**Elastic constant C33, shear modulus, bulk modulus and mean nearest-neighbour distance of crystals that contain vanadium**

For 9 crystals that contain vanadium we now have elastic constant C33, shear modulus, bulk modulus and mean nearest-neighbour distance, calculated at the MACE-MPA-0 level in MACE 0.3.16. They are all in the table.

```
crystal,structure,C33 (GPa),shear modulus (GPa),bulk modulus (GPa),mean nearest-neighbour distance (Å)
VNiSi4,R-3m,178.96,57.2,110,2.3647
Zr2V3Ni,R-3m,196.57,35.5,125,2.6900
Ba2VSbO6,P4/mmm,178.88,72.5,129,2.1869
VWGe4,P4/mmm,277.21,105.4,135,2.6756
VMoAs2,P-6m2,231.27,48.5,141,2.5207
HfVC,P3m1,296.52,63.5,150,2.1397
La2VAlO6,P4/mmm,270.40,85.8,183,2.0694
NbVPC,R3m,243.03,75.8,184,2.2064
NbVO4,P-42_1m,356.43,80.2,186,1.9888
```

- The bulk modulus runs from 110 GPa for VNiSi4 up to 186 GPa for NbVO4.
- In most cases the crystal with the higher elastic constant C33 also has the higher bulk modulus.
- VWGe4 and NbVPC don't fit this. The elastic constant C33 of VWGe4 is higher (277.21 GPa vs. 243.03 GPa), but its bulk modulus of 135 GPa is lower than the 184 GPa of NbVPC.
- The 3 crystals that contain oxygen have a mean bulk modulus of 166 GPa. For the others the mean is 141 GPa.